The table below lists band gap, ionisation energy and electron affinity for 16 films that contain oxygen, all calculated at the PBE level with the unnamed plane-wave code.

| crystal | crystal structure | film | band gap (eV) | ionisation energy (eV) | electron affinity (eV) |
|---|---|---|---|---|---|
| EuGdO2(11-20) | R3m | 7.7 Å | 0.220 | 2.56 | 2.34 |
| Mg2ZnO3(010) | Immm | 8.6 Å | 2.398 | 5.03 | 2.64 |
| GaCuO2(10-10) | P6_3/mmc | 10.5 Å | 0.573 | 5.09 | 4.52 |
| Mg3Zn2O5(010) | Immm | 6.4 Å | 2.311 | 5.17 | 2.86 |
| HfO2(001) | rutile | 19.4 Å | 3.667 | 5.69 | 2.03 |
| KCaCO3F(11-20) | P-6m2 | 12.9 Å | 3.941 | 5.70 | 1.76 |
| V2Tl4O7(10-10) | P-3m1 | 10.5 Å | 2.773 | 5.77 | 3.00 |
| Na3BiO4(100) | I-42m | 13.1 Å | 0.722 | 5.85 | 5.13 |
| MgZn2O3(010) | Cmc2_1 | 17.0 Å | 1.615 | 6.22 | 4.60 |
| AlInO3(11-20) | R3c | 7.8 Å | 1.719 | 6.53 | 4.81 |
| TaVO5(010) | P2_1/m | 7.5 Å | 1.681 | 6.68 | 5.00 |
| LiNbO3(10-11) | – | 9 Å, O at the surface | 3.679 | 7.32 | 3.64 |
| AgReO4(001) | I4_1/a | 14.5 Å | 2.438 | 7.44 | 5.00 |
| ZrGeO4(010) | Cmmm | 6.8 Å | 1.844 | 7.45 | 5.61 |
| SnSiO4(100) | I-4 | 5.3 Å | 2.459 | 7.69 | 5.23 |
| SiO2(100) | – | 8 Å, O at the surface | 4.590 | 8.61 | 4.02 |

- In general, the electron affinity is larger where the ionisation energy is higher, with some exceptions.
- For SiO2(100) and Na3BiO4(100), things go the other way: SiO2(100) leads in ionisation energy with 8.61 eV against 5.85 eV, but its electron affinity is smaller, at 4.02 eV compared with 5.13 eV.
- Another exception concerns KCaCO3F(11-20) and Mg2ZnO3(010). With 5.70 eV against 5.03 eV, KCaCO3F(11-20) has the higher ionisation energy of the two, but its electron affinity (1.76 eV) is smaller than that of Mg2ZnO3(010) (2.64 eV).
- The highest ionisation energy in the table belongs to SiO2(100), at 8.61 eV, and the lowest to EuGdO2(11-20), at 2.56 eV.
- Although Mg2ZnO3(010) and GaCuO2(10-10) have nearly the same ionisation energy (5.03 eV and 5.09 eV), their electron affinities differ clearly, at 2.64 eV and 4.52 eV.